This entry holds the band gap, mean nearest-neighbour distance and electron affinity of 6 films with (010) faces, as calculated with r2SCAN in VASP 6.6.1.

| crystal | crystal structure | film | band gap (eV) | mean nearest-neighbour distance (Å) | electron affinity (eV) |
|---|---|---|---|---|---|
| Ba2TaBiO6(010) | C2/m | 6.1 Å | 3.41 | 2.105 | 2.1 |
| Na2SeO4(010) | Fddd | 7.8 Å | 4.17 | 1.834 | 3.1 |
| Si2N2O(010) | Cmc2_1 | 5.5 Å | 3.16 | 1.627 | 3.4 |
| AlGaS3(010) | Cc | 6.4 Å | 2.60 | 2.233 | 3.6 |
| GeSnN2(010) | Ima2 | 3.8 Å | 1.20 | 1.862 | 3.9 |
| CdBiS2Br(010) | C2/m | 8.0 Å | 2.28 | 2.610 | 4.1 |

Na2SeO4(010) has the largest band gap here, at 4.17 eV, and GeSnN2(010) the smallest, at 1.20 eV. On the whole, the electron affinity falls as the band gap rises: where the band gap is larger, the electron affinity is mostly smaller. Compare Na2SeO4(010) and Ba2TaBiO6(010): band gap 4.17 eV and 3.41 eV, electron affinity 3.1 eV and 2.1 eV. Here the crystal with the larger band gap has the larger electron affinity, against the trend.